## Crystals of space group P-43m with their computed density and lattice parameter a

For 6 crystals of space group P-43m, the table gives the density and lattice parameter a. These are calculated values, obtained with revPBE+D3(BJ) in SIESTA. The mean atomic mass column is derived from the formula and is not a computed property.

| crystal | density (g/cm³) | a (Å) | mean atomic mass (u) |
|---|---|---|---|
| In4Sb3P | 5.475 | 6.378 | 106.94 |
| In4As3P | 5.338 | 6.059 | 89.38 |
| In4SbP3 | 5.043 | 6.054 | 84.25 |
| Mg3CdSe4 | 3.937 | 5.957 | 62.65 |
| In4AsP3 | 4.948 | 5.948 | 78.39 |
| Mg3CdS4 | 2.851 | 5.674 | 39.20 |

Crystals with a higher density tend to have a larger lattice parameter a as well, though the trend has exceptions. In4AsP3 runs against this trend. Its density is higher than that of Mg3CdSe4 (4.948 g/cm³ against 3.937 g/cm³), yet its lattice parameter a is smaller (5.948 Å against 5.957 Å).